# Calculated effective electron mass and mean nearest-neighbour distance of single layers that contain sulfur

Here we look at 8 single layers that contain sulfur. For each one, PBEsol calculations in VASP 6.6.1 gave the effective electron mass and mean nearest-neighbour distance shown in the table.

| crystal | electron mass (mₑ) | mean nearest-neighbour distance (Å) |
|---|---|---|
| Al2In2SeS3 | 0.8 | 2.3574 |
| GeSnS4 | 0.4 | 2.4458 |
| MoTeS | 0.6 | 2.5068 |
| Ga2In4Se5S | 0.2 | 2.5087 |
| Ge2Sn2Se5S3 | 0.4 | 2.5091 |
| HfS2 | 0.4 | 2.5267 |
| SnBiSbS4 | 0.2 | 2.7562 |
| Bi4Te3S3 | 0.1 | 2.8417 |

- The effective electron mass ranges from 0.1 mₑ for Bi4Te3S3 up to 0.8 mₑ for Al2In2SeS3.
- There is a clear tendency in the table. Crystals whose mean nearest-neighbour distance is larger usually have an effective electron mass that is smaller.
- Ga2In4Se5S and HfS2 break the rule: HfS2 has a larger mean nearest-neighbour distance (2.5267 Å against 2.5087 Å) and still a larger effective electron mass (0.4 mₑ against 0.2 mₑ).
- MoTeS and Ga2In4Se5S have nearly the same mean nearest-neighbour distance (2.5068 Å and 2.5087 Å), but their effective electron mass differs clearly: 0.6 mₑ against 0.2 mₑ.